This table holds calculated maximum shift of a host atom and defect formation energy for 12 point defects in crystals that contain titanium. The method was r2SCAN+D3(BJ), and the program was VASP.

```
crystal     crystal structure                                               defect  max. shift of a host atom (Å)  defect formation energy (eV)
TiS2                CdI2 type                    Li interstitial, cell of 28 atoms                          0.154                          -2.4
TiSe2               CdI2 type                     F interstitial, cell of 28 atoms                          0.588                          -1.3
TiMoTe2Se2               P3m1   Te-on-Se antisite (next to 3 Mo), cell of 24 atoms                          0.054                           0.5
Hf2TiSe6                 C2/m                    Se interstitial, cell of 28 atoms                          1.197                           1.6
TiSn2Se2S4               P3m1          Se vacancy (next to 3 Ti), cell of 35 atoms                          0.288                           2.3
TiSnTe2S2                P3m1          Te vacancy (next to 3 Ti), cell of 23 atoms                          0.207                           2.3
TiSnTe2Se2                 Pm                  Sn-on-Ti antisite, cell of 24 atoms                          0.208                           2.3
TiSn2Se6                 C2/m                         Sn vacancy, cell of 26 atoms                          1.228                           2.8
Hf3TiS8                  P2/m            S vacancy (site 2 of 3), cell of 23 atoms                          0.376                           3.2
HfTiSe2S2                  Pm  S vacancy (next to 2 Hf and 1 Ti), cell of 23 atoms                          0.366                           3.5
Hf4TiSe10               P-3m1           Se vacancy (site 5 of 5), cell of 44 atoms                          0.325                           4.1
HfTiS4                  P-3m1           S vacancy (next to 3 Hf), cell of 23 atoms                          0.045                           4.3
```

The defect formation energy gives no useful guide to the maximum shift of a host atom for these crystals. Each defect is neutral. Its energy counts atoms as exchanged with the pure elements.